## Crystals of space group Pm that contain germanium and their minimum direct gap, density, mean nearest-neighbour distance and formation energy

In this section we compare 9 crystals of space group Pm that contain germanium. With r2SCAN in GPAW, we calculate their minimum direct gap, density, mean nearest-neighbour distance and formation energy, which the table lists.

| crystal | minimum direct gap (eV) | density (g/cm³) | mean nearest-neighbour distance (Å) | formation energy (eV/atom) |
|---|---|---|---|---|
| K2GeSnCl6 | 3.47 | 2.68 | 2.5810 | -1.54 |
| K2GeSnBr6 | 3.14 | 3.55 | 2.7449 | -1.35 |
| Ge2Sn6Te2Se5S | 1.03 | 5.64 | 2.6934 | -0.32 |
| Si5Ge3 | 0.91 | 3.52 | 2.3719 | 0.01 |
| Si5Ge7 | 0.77 | 4.14 | 2.3946 | 0.01 |
| Si3Ge5 | 0.64 | 4.26 | 2.4044 | 0.01 |
| Si4Ge6SnPb | 0.44 | 5.04 | 2.4301 | 0.10 |
| Ge6Sn2TeSe7 | 0.44 | 5.56 | 2.6564 | -0.21 |
| Si4Ge11Sn | 0.24 | 4.69 | 2.4211 | 0.04 |

The formation energy ranges from -1.54 eV/atom for K2GeSnCl6 up to 0.10 eV/atom for Si4Ge6SnPb. As a rule, the table shows a smaller minimum direct gap for crystals whose formation energy is higher. The trend breaks for Si5Ge3 and Ge6Sn2TeSe7. Although the formation energy of Si5Ge3 is higher (0.01 eV/atom, compared with -0.21 eV/atom for Ge6Sn2TeSe7), the minimum direct gap of Si5Ge3 is larger (0.91 eV, compared with 0.44 eV).